Runs with PET-MAD-S 1.6 in UPET give the formation energy and volume per atom of 9 crystals of two elements shown below.

\begin{tabular}{lrr}
\hline
crystal & formation energy (eV/atom) & volume per atom (Å³) \\
\hline
PtGe (P2\_13) & -0.26 & 16.5 \\
W3Mo (Cmmm) & 0.00 & 15.9 \\
PdSn (Pnma) & -0.50 & 19.6 \\
Au2Pd (I4/mmm) & -0.07 & 16.8 \\
SrAl4 (I4/mmm) & -0.26 & 22.2 \\
Al2Pt (I4/mcm) & -0.76 & 16.2 \\
Si5C3 (P-43m) & 0.13 & 12.5 \\
TeSe (I4/mmm) & 0.11 & 27.3 \\
TiP (P6\_3/mmc) & -1.32 & 15.5 \\
\hline
\end{tabular}

At the top in volume per atom stands TeSe with 27.3 Å³, at the bottom Si5C3 with 12.5 Å³. The table shows no consistent connection between formation energy and volume per atom.